Below are the formation energy and density of 12 crystals of two elements. None of these numbers are measured. They come from PBE+D3(BJ) calculations done in CP2K.

```
crystal           formation energy (eV/atom)  density (g/cm³)
Ag2Bi (P6/mmm)                        0.1585           10.733
InBi (P4/nmm)                        −0.0122            8.994
Sn2N (I4_1/amd)                       0.4188            7.412
In3Sn (I4/mmm)                        0.0024            7.199
Sn2O (I4_1/amd)                      −0.5064            7.025
InAs (P4/nmm)                         0.0192            6.662
ZnSe (NiAs type)                     −0.4184            6.354
ZnSe (P4/nmm)                        −0.5039            5.469
LaAl2 (Cmmm)                         −0.3033            4.662
GaS (P6_3mc)                         −0.7651            3.928
CsH (rock salt)                      −0.2262            3.469
SrCl2 (fluorite)                     −2.6489            3.075
```

Crystals with a higher density tend to have a higher formation energy as well, though this is a tendency rather than a strict rule. An example that does not fit is Sn2O against CsH: 7.025 g/cm³ against 3.469 g/cm³ in density, but −0.5064 eV/atom against −0.2262 eV/atom in formation energy, so the formation energy of Sn2O is lower. Of all the entries, Ag2Bi comes out with the highest density (10.733 g/cm³) and SrCl2 with the lowest (3.075 g/cm³).